Listed here are 6 point defects in crystals that contain lithium together with their gap between filled and empty levels and distance to the site's neighbours, which were computed with PBEsol using the unnamed code.

```
crystal,crystal structure,defect,gap between filled and empty levels (eV),mean distance to neighbours (Å)
Li2AlGaO4,C222_1,25% Ti,0.00,1.88
LiAl10CuO16,P2/m,"Zn-doped, cell of 28 atoms",0.27,1.94
LiTaO3,R3c,12.5% Ga,0.24,1.98
LiAlO2,P4_12_12,12.5% Mg,0.00,2.01
NaLi4F5,I4/mmm,"Zn-doped, cell of 50 atoms",0.37,2.26
Li3NbS4,P-43m,4.17% Ga,1.31,2.51
```

A mean gap between filled and empty levels of 0.09 eV is found for the 3 crystals that contain aluminium, against 0.64 eV for all other entries. There is a general tendency for the distance to the site's neighbours to be larger in crystals whose gap between filled and empty levels is larger. This is not without exceptions. Zn-doped LiAl10CuO16, whose gap between filled and empty levels of 0.27 eV is larger than that of LiAlO2 with 12.5% Mg (0.00 eV), has a distance to the site's neighbours of 1.94 Å, which is smaller than the 2.01 Å of LiAlO2 with 12.5% Mg.